### Table of effective electron mass, band gap and effective hole mass for crystals that contain oxygen

This table lists effective electron mass, band gap and effective hole mass for 8 crystals that contain oxygen. All values were calculated with LDA in SIESTA. The input structures had been relaxed with PBEsol.

| crystal | structure | electron mass (mₑ) | band gap (eV) | hole mass (mₑ) |
|---|---|---|---|---|
| SnSiO4 | P2 | 0.5 | 2.057 | 4.6 |
| ScTaSn2O6 | Pmm2 | 0.3 | 1.951 | 0.5 |
| TaAgO3 | cubic perovskite | 0.3 | 1.608 | 1.6 |
| ZrHfPb2O6 | P4mm | 0.3 | 2.128 | 0.6 |
| Ba3In2O6 | I4/mmm | 0.3 | 0.899 | 1.2 |
| HfGe2SnO8 | Cmm2 | 0.3 | 1.548 | 1.6 |
| MgZn2O3 | P3m1 | 0.2 | 1.352 | 0.8 |
| MgZn2CdO4 | P3m1 | 0.2 | 0.441 | 0.6 |

Crystals with a larger effective electron mass mostly have a larger band gap as well. Compare SnSiO4 with ZrHfPb2O6. The effective electron mass of SnSiO4, 0.5 mₑ, is larger than the 0.3 mₑ of ZrHfPb2O6. The band gap of SnSiO4, 2.057 eV, is smaller than the 2.128 eV of ZrHfPb2O6. This goes against the tendency. The mean band gap is 1.852 eV for the 3 crystals that contain tin. For the remaining crystals it is 1.286 eV. The band gap ranges from 0.441 eV for MgZn2CdO4 to 2.128 eV for ZrHfPb2O6.